## Calculated mean nearest-neighbour distance, effective electron mass and shear modulus, crystals that contain tellurium

For 6 crystals that contain tellurium, the mean nearest-neighbour distance, effective electron mass and shear modulus were calculated with AM05 in SIESTA 5.4.2 and collected in the table below.

\begin{tabular}{lrrrr}
\hline
crystal & structure & mean nearest-neighbour distance (Å) & electron mass (mₑ) & shear modulus (GPa) \\
\hline
NaLiHgTe2 & P-4m2 & 2.896 & 0.078 & 10.7 \\
TlBiTeSe & C2/m & 3.090 & 0.101 & 19.9 \\
Na2Cd3Te4 & P-43m & 2.893 & 0.107 & 8.2 \\
Zn2TeSe & P3m1 & 2.520 & 0.107 & 23.8 \\
Be2TeS & P-4m2 & 2.214 & 0.276 & 51.7 \\
CaIn2Te4 & I-4 & 2.861 & 0.281 & 7.0 \\
\hline
\end{tabular}

The largest effective electron mass in the table belonged to CaIn2Te4 (0.281 mₑ), the smallest to NaLiHgTe2 (0.078 mₑ). In most pairs of crystals, the one with the larger mean nearest-neighbour distance had the smaller effective electron mass.

An example that did not follow was TlBiTeSe against NaLiHgTe2. The mean nearest-neighbour distance was 3.090 Å for TlBiTeSe and 2.896 Å for NaLiHgTe2, yet the effective electron mass of TlBiTeSe (0.101 mₑ) was larger than that of NaLiHgTe2 (0.078 mₑ). The mean nearest-neighbour distance was about the same for NaLiHgTe2 (2.896 Å) and CaIn2Te4 (2.861 Å), while the effective electron mass was not: 0.078 mₑ for NaLiHgTe2, 0.281 mₑ for CaIn2Te4.